# Calculated band gap and volume per atom of crystals that contain oxygen

vdW-DF-cx calculations in VASP give the band gap and volume per atom of the 13 crystals that contain oxygen listed here.

```
crystal          structure  band gap (eV)  volume per atom (Å³)
CO2               P4_2/mnm           6.63                  15.9
ThO2              fluorite           4.44                  14.4
ZrHfO4               I-4m2           4.04                  14.1
CaTiO3    cubic perovskite           1.87                  11.4
HfGeO4                Cmmm           1.63                  11.0
ZnO              rock salt           0.88                   9.8
TiGeSeO2              Pmm2           0.40                  15.7
TiPbSeO2              Pmm2           0.00                  17.5
BaNbO3    cubic perovskite           0.00                  13.9
CdO              rock salt           0.00                  13.1
MgCu3O4              P-43m           0.00                  11.5
NbO2                   R3m           0.00                  12.7
TiSnSeO2              Pmm2           0.00                  17.2
```

Similar volume per atom does not mean similar band gap: CO2 and TiGeSeO2 have 15.9 Å³ and 15.7 Å³, but 6.63 eV and 0.40 eV. The band gap does not follow the volume per atom in any clear way here.